### Calculated lattice parameter a and density of crystals of space group P-6 that contain sulfur

For 6 crystals of space group P-6 that contain sulfur, we calculated the lattice parameter a and density with PBE, using VASP, and the results are collected in the table below. The mean atomic mass in the table is not a calculated result, but follows directly from the chemical formula.

```
crystal	a (Å)	mean atomic mass (u)	density (g/cm³)
Ca2CuS3	6.8271	40	2.401
Sr2CuS3	7.0448	56	2.957
Ba2MgS3	7.5844	66	2.919
Ba2CuS3	7.2533	72	3.380
Ba2ZnS3	7.4257	73	3.319
ZnW6SiS6	7.9543	99	9.255
```

Crystals with a larger lattice parameter a tend to have a higher mean atomic mass as well. Compare Ba2MgS3 with Ba2CuS3. The lattice parameter a is larger for Ba2MgS3 (7.5844 Å against 7.2533 Å), but the mean atomic mass of Ba2MgS3 is lower (66 u against 72 u).

Along Ca2CuS3 6.8271 Å, Sr2CuS3 7.0448 Å, Ba2CuS3 7.2533 Å, a series in which a single element moves down its group, the lattice parameter a increases step by step. Among these crystals, ZnW6SiS6 has the largest lattice parameter a at 7.9543 Å, while Ca2CuS3 has the smallest at 6.8271 Å. For the 3 crystals that contain copper, the mean lattice parameter a comes to 7.0417 Å, against 7.6548 Å for all others.